The following table collects calculated values of the volume per atom and density for 12 crystals of three elements. Each value was obtained with PBE, as implemented in VASP.

```
crystal   structure  volume per atom (Å³)  density (g/cm³)
Ta3CN2         Ama2                11.792           13.680
Hf5Al2C3       R-3m                15.910           10.254
TiNiSi4        F222                13.401            4.521
Y3ScO6           R3                13.986            4.840
TaNiGe       P4/nmm                15.818           10.927
In4Au3P7        R3m                24.179            6.215
AlGa6Sb7        R3m                30.042            5.123
FeMoB8         C2/m                 7.964            4.968
LaGaSe3        Imma                25.750            5.746
NbMo5N6       P-3m1                10.208            8.902
NaGaO2     P6_3/mmc                12.816            4.040
CoRu3Mo2         Cm                13.918           11.017
```

No clear trend connects the density with the volume per atom here. The density of a crystal is its mean atomic mass divided by its volume per atom. With the mass in u and the volume in Å³, multiplying this quotient by 1.6605 gives the density in g/cm³.